### Computed effective electron mass and volume per atom for crystals of space group Cmmm

The following table summarizes the effective electron mass and volume per atom of 7 crystals of space group Cmmm, as calculated with the unnamed code at the r2SCAN+D3(BJ)-ATM level. Unlike the other columns, the mean atomic mass is determined by the composition alone and was not calculated.

```
crystal     electron mass (mₑ)  volume per atom (Å³)  mean atomic mass (u)
Ba3Ti2SnO9               2.148                 13.11                    51
ScAuF4                   0.748                 16.21                    53
GaAuF4                   0.630                 14.65                    57
SrCaTi2O6                0.609                 11.52                    32
SrCaZr2O6                0.552                 13.50                    41
InAuF4                   0.550                 16.81                    65
SrCaHf2O6                0.528                 13.27                    58
```

A larger volume per atom is generally accompanied by a higher mean atomic mass, although the trend is not strict. Contrary to this tendency, ScAuF4 has a larger volume per atom than SrCaHf2O6 (16.21 Å³ against 13.27 Å³), while its mean atomic mass is lower (53 u against 58 u).

Down the group, the volume per atom varies without a consistent direction: SrCaTi2O6 11.52 Å³, SrCaZr2O6 13.50 Å³, SrCaHf2O6 13.27 Å³. For the 4 crystals that contain oxygen, the volume per atom averages 12.85 Å³, against 15.89 Å³ for all other entries. Among the crystals considered, InAuF4 has the largest volume per atom, at 16.81 Å³, while the smallest volume per atom, 11.52 Å³, is obtained for SrCaTi2O6.